The following table reports calculated mean nearest-neighbour distance and minimum direct gap for 12 crystals that contain bromine, obtained with PBE+D3 in CP2K 2026.2. The mean atomic mass is determined by the composition and is therefore not an outcome of the calculations.

| crystal | structure | mean nearest-neighbour distance (Å) | mean atomic mass (u) | minimum direct gap (eV) |
|---|---|---|---|---|
| LiBr | zinc blende | 2.50 | 43.4 | 4.974 |
| LiBr | wurtzite | 2.50 | 43.4 | 4.938 |
| AuBr | P4_2/ncm | 2.51 | 138.4 | 1.334 |
| LiBr | rock salt | 2.72 | 43.4 | 5.032 |
| SnPbBr6 | R3 | 2.73 | 100.7 | 1.446 |
| Li2AgBr3 | C2/m | 2.75 | 60.2 | 2.691 |
| CdBr2 | R-3m | 2.81 | 90.7 | 2.894 |
| K2SnBr6 | P4/mnc | 2.86 | 75.1 | 1.136 |
| AgBr | rock salt | 2.89 | 93.9 | 2.569 |
| Rb2SnBr6 | Fm-3m | 2.93 | 85.5 | 0.945 |
| Cs2LiInBr6 | Fm-3m | 2.97 | 86.7 | 1.413 |
| RbPbI2Br | P4/mmm | 3.32 | 125.3 | 1.141 |

In general, the minimum direct gap decreases as the mean nearest-neighbour distance increases, so that a larger mean nearest-neighbour distance mostly goes with a smaller minimum direct gap. This trend is not without exceptions. CdBr2 has a larger mean nearest-neighbour distance than AuBr (2.81 Å against 2.51 Å), yet its minimum direct gap is larger (2.894 eV against 1.334 eV). Separating the 5 crystals that contain lithium from the rest gives mean values of the minimum direct gap of 3.810 eV and 1.638 eV, respectively. LiBr (rock salt) and SnPbBr6 have nearly the same mean nearest-neighbour distance (2.72 Å and 2.73 Å) but clearly different values of the minimum direct gap (5.032 eV and 1.446 eV). With a minimum direct gap of 5.032 eV, LiBr (rock salt) stands at the upper end of the range, while Rb2SnBr6, at 0.945 eV, marks the lower end.